The 7 crystals that contain titanium in the following table are characterised by their degree of spin polarisation near the Fermi level and density of states near the Fermi level, each value being the result of a calculation with r2SCAN in VASP. The geometries on which these values rest were obtained earlier by relaxation with PBE.

```
crystal             degree of spin polarisation (%)  DOS within 0.2 eV of the Fermi level (states/eV per atom)
Ti3Al3Ru2 (Pmm2)                               2.20                                                      0.606
TiCrN2 (P3m1)                                  3.99                                                      0.554
ZrTiCrN3 (Imm2)                               20.37                                                      0.311
Ti2Mo2CN3 (P3m1)                              31.44                                                      0.396
TiTaPb2O6 (P4/mmm)                            55.76                                                      0.256
YTiAl2O6 (P-3m1)                             100.00                                                      0.249
TiFe2BiO6 (R3)                               100.00                                                      0.485
```

The degree of spin polarisation near the Fermi level and the density of states near the Fermi level tend to run in opposite directions: where the degree of spin polarisation near the Fermi level is higher, the density of states near the Fermi level is mostly lower. The tendency does not hold everywhere. Compared with ZrTiCrN3, TiFe2BiO6 has the higher degree of spin polarisation near the Fermi level (100.00 % against 20.37 %) but a density of states near the Fermi level that is higher, 0.485 states/eV per atom against 0.311 states/eV per atom. Grouping the crystals shows a mean degree of spin polarisation near the Fermi level of 85.25 % for the 3 that contain oxygen, set against 14.50 % for all the others.